Using the unnamed code with r2SCAN+D3(BJ)-ATM, the density of states near the Fermi level and change in volume per atom were calculated for each of 17 point defects in crystals that contain titanium, and the table records the results.

<table>
<tr><th>crystal</th><th>crystal structure</th><th>defect</th><th>DOS within 0.4 eV of the Fermi level (states/eV per atom)</th><th>change in volume (%)</th></tr>
<tr><td>Ti2N</td><td>I4_1/amd</td><td>12.5% V</td><td>0.506</td><td>-1.9</td></tr>
<tr><td>TiB2</td><td>P6/mmm</td><td>V-doped, cell of 24 atoms</td><td>0.179</td><td>-1.2</td></tr>
<tr><td>Ti2GaC</td><td>P6_3/mmc</td><td>N-doped, cell of 32 atoms</td><td>0.347</td><td>-0.7</td></tr>
<tr><td>TiN</td><td>rock salt</td><td>Si-doped, cell of 54 atoms</td><td>0.387</td><td>-0.6</td></tr>
<tr><td>TiAu2</td><td>I4/mmm</td><td>Pt-doped, cell of 27 atoms</td><td>0.539</td><td>-0.6</td></tr>
<tr><td>ZrHfTiN3</td><td>P3m1</td><td>25% Sc</td><td>0.328</td><td>-0.6</td></tr>
<tr><td>Ti2Pd</td><td>I4/mmm</td><td>20% Pt</td><td>0.668</td><td>-0.1</td></tr>
<tr><td>Hf4Ti3N7</td><td>R-3m</td><td>3.57% O</td><td>0.338</td><td>0.1</td></tr>
<tr><td>HfTiSi2Ge2</td><td>F222</td><td>12.5% Sc</td><td>0.322</td><td>0.1</td></tr>
<tr><td>ZrHfTi2Si8</td><td>Cm</td><td>12.5% Ta</td><td>0.284</td><td>0.2</td></tr>
<tr><td>Ti3Ta3Al2C4</td><td>P3m1</td><td>16.7% Ag</td><td>0.327</td><td>0.9</td></tr>
<tr><td>TiSe2</td><td>CdI2 type</td><td>Cd-doped, cell of 27 atoms</td><td>0.291</td><td>0.9</td></tr>
<tr><td>TiAl3</td><td>Cu3Au type</td><td>Hf-doped, cell of 32 atoms</td><td>0.498</td><td>1.1</td></tr>
<tr><td>ScTi3N4</td><td>R-3m</td><td>16.7% Nb</td><td>0.347</td><td>1.6</td></tr>
<tr><td>HfTi4N5</td><td>R-3m</td><td>5% S</td><td>0.383</td><td>2.6</td></tr>
<tr><td>Ti5C2N3</td><td>C2/m</td><td>P-doped, cell of 30 atoms</td><td>0.338</td><td>3.5</td></tr>
<tr><td>Ti3IrSi4</td><td>Pm</td><td>12.5% Bi</td><td>0.547</td><td>8.6</td></tr>
</table>

In this table, the density of states near the Fermi level and the change in volume per atom showed no clear relation to each other.